# Calculated elastic constant C11, elastic constant C12 and lattice parameter a of crystals with the Heusler structure

This table collects elastic constant C11, elastic constant C12 and lattice parameter a for 16 crystals with the Heusler structure, each calculated with SevenNet-0 in SevenNet 0.13.0.

```json
[
  {"crystal": "Mg2CdAu", "C11 (GPa)": 65.4, "C12 (GPa)": 63, "a (Å)": 6.758},
  {"crystal": "Li2CdSn", "C11 (GPa)": 29.6, "C12 (GPa)": 35, "a (Å)": 6.746},
  {"crystal": "Li2InCd", "C11 (GPa)": 31.6, "C12 (GPa)": 26, "a (Å)": 6.689},
  {"crystal": "Li2CdGe", "C11 (GPa)": 41.1, "C12 (GPa)": 46, "a (Å)": 6.453},
  {"crystal": "NbWMo2", "C11 (GPa)": 314.6, "C12 (GPa)": 228, "a (Å)": 6.414},
  {"crystal": "TiTaW2", "C11 (GPa)": 267.6, "C12 (GPa)": 184, "a (Å)": 6.412},
  {"crystal": "LiGa2Au", "C11 (GPa)": 54.2, "C12 (GPa)": 60, "a (Å)": 6.400},
  {"crystal": "Li2CdSi", "C11 (GPa)": 36.1, "C12 (GPa)": 43, "a (Å)": 6.332},
  {"crystal": "ScZn2Ru", "C11 (GPa)": 90.9, "C12 (GPa)": 102, "a (Å)": 6.305},
  {"crystal": "BeAgPt2", "C11 (GPa)": 178.6, "C12 (GPa)": 213, "a (Å)": 6.188},
  {"crystal": "LiGa2Ir", "C11 (GPa)": 121.5, "C12 (GPa)": 128, "a (Å)": 6.103},
  {"crystal": "InFeCo2", "C11 (GPa)": 236.5, "C12 (GPa)": 177, "a (Å)": 5.967},
  {"crystal": "Al2CoPt", "C11 (GPa)": 130.5, "C12 (GPa)": 169, "a (Å)": 5.930},
  {"crystal": "BePt2Si", "C11 (GPa)": 176.4, "C12 (GPa)": 231, "a (Å)": 5.920},
  {"crystal": "LiGa2Ni", "C11 (GPa)": 78.5, "C12 (GPa)": 83, "a (Å)": 5.919},
  {"crystal": "CoNi2Rh", "C11 (GPa)": 181.3, "C12 (GPa)": 217, "a (Å)": 5.743}
]
```

As a rule, the entries with a higher elastic constant C12 are also those with a higher elastic constant C11. The trend does not hold for BePt2Si and TiTaW2. Although the elastic constant C12 of BePt2Si is higher (231 GPa versus 184 GPa), its elastic constant C11 is lower (176.4 GPa versus 267.6 GPa).